The following table holds calculated band gap and mean nearest-neighbour distance for 17 crystals of space group P-1. GPAW was used with PBE+D3(BJ) for all of them.

```
crystal    band gap (eV)  mean nearest-neighbour distance (Å)
Sb4Te5Se            0.00                                2.995
Sb4Te5S             0.00                                2.968
MoTe4Br             0.68                                2.760
Sn3Se4S2            0.58                                2.644
Zr3Se2S4            0.39                                2.579
TiBr3               0.00                                2.544
In4P3Cl3            0.00                                2.541
Ti2NbSnS8           0.00                                2.449
ReSeS               1.08                                2.412
ZrHfCl8             3.57                                2.388
ZrTiCl8             2.50                                2.325
MnReS4              0.66                                2.284
MnS2                0.24                                2.219
SbI3F8              1.54                                2.014
BiPF10              1.98                                1.789
SbPF10              4.16                                1.745
AsPF10              4.05                                1.688
```

The band gap and the mean nearest-neighbour distance tend to move in opposite directions. There may be exceptions. Compare MoTe4Br with Ti2NbSnS8. MoTe4Br has a band gap of 0.68 eV, Ti2NbSnS8 one of 0.00 eV. Still, MoTe4Br has a larger mean nearest-neighbour distance, with 2.760 Å against 2.449 Å.

ReSeS and MnS2 are another exception. ReSeS has the larger band gap, with 1.08 eV against 0.24 eV. Yet its mean nearest-neighbour distance of 2.412 Å is larger than that of MnS2, which is 2.219 Å. The band gap has no steady trend in the series AsPF10 4.05 eV, SbPF10 4.16 eV, BiPF10 1.98 eV. Here one element is replaced by heavier members of its group.

The band gaps here come from PBE+D3(BJ). Such band gaps are usually smaller than measured ones.